## Point defects in crystals that contain silicon, with calculated distance to the site's neighbours, change in volume per atom and maximum gap near the Fermi level

For 9 point defects in crystals that contain silicon, the distance to the site's neighbours, change in volume per atom and maximum gap near the Fermi level given here were computed at the PBEsol level using VASP 6.6.1.

| crystal | crystal structure | defect | mean distance to neighbours (Å) | change in volume (%) | max. gap near the Fermi level (eV) |
|---|---|---|---|---|---|
| MgSiO3 | C2/m | 25% Sb | 2.371 | 13.695 | 1.4 |
| SiGe5N8 | R-3m | Al-doped, cell of 28 atoms | 1.897 | 0.207 | 2.1 |
| Si | R-3m | 3.12% P, −2% biaxial strain in the (111) plane | 2.313 | -0.075 | 0.2 |
| HfSiO4 | I4_1/amd | C-doped, cell of 36 atoms | 1.774 | 1.257 | 2.1 |
| RuSi | P2_13 | Ge-doped, cell of 32 atoms | 2.727 | 0.600 | 0.2 |
| TiSi6C7 | R3m | 5.56% Al | 1.995 | 0.790 | 0.6 |
| MgZnSiO4 | I2_12_12_1 | Ga-doped, cell of 28 atoms | 1.956 | 1.509 | 2.9 |
| Mg2SiSnN4 | I-4 | 25% S | 2.297 | 17.751 | 0.9 |
| SnSiO4 | Cmmm | Cl-doped, +0.8% biaxial strain in the (001) plane, cell of 24 atoms | 2.159 | 8.096 | 0.8 |

Of the crystals in the table, 4 contain oxygen. Their mean maximum gap near the Fermi level is 1.8 eV, while that of the rest is 0.8 eV. Taken as a whole, the entries with a larger distance to the site's neighbours show a smaller maximum gap near the Fermi level in most cases. The trend does not hold for MgSiO3 with 25% Sb and TiSi6C7 with 5.56% Al. Although the distance to the site's neighbours of MgSiO3 with 25% Sb is larger (2.371 Å compared with 1.995 Å), its maximum gap near the Fermi level of 1.4 eV is larger than the 0.6 eV of TiSi6C7 with 5.56% Al.